**Calculated band gaps of crystals of space group Cm**

We ran r2SCAN+rVV10 calculations in VASP for 11 crystals of space group Cm. The table shows the resulting band gaps. The relaxed structures come from r2SCAN+D3(BJ). Mean atomic masses come from the formulas, not from the calculations.

```
crystal       mean atomic mass (u)  band gap (eV)
Al3B3PN5                      17.9           1.45
Zr2HfSnS8                     61.3           0.96
SnSeS                         76.6           1.04
W2Mo2Se3S5                    79.7           1.03
Ga3InSe4                      80.0           1.13
NbMoSe4                       84.1           0.00
In4Se3S                       91.0           0.90
HfPt2TeSe2S3                 105.6           0.00
BiSb3Te2Se4                  114.5           0.64
Pt4TeSe7                     121.7           0.00
ReMoTe4                      132.1           0.00
```

The 4 crystals that contain tellurium have a mean band gap of 0.16 eV. For the others, the mean is 0.93 eV. A larger band gap tends to go with a lower mean atomic mass. Ga3InSe4 and Zr2HfSnS8 break the trend. With 1.13 eV, the band gap of Ga3InSe4 is larger than the 0.96 eV of Zr2HfSnS8. The mean atomic mass of Ga3InSe4 is higher, though: 80.0 u against 61.3 u.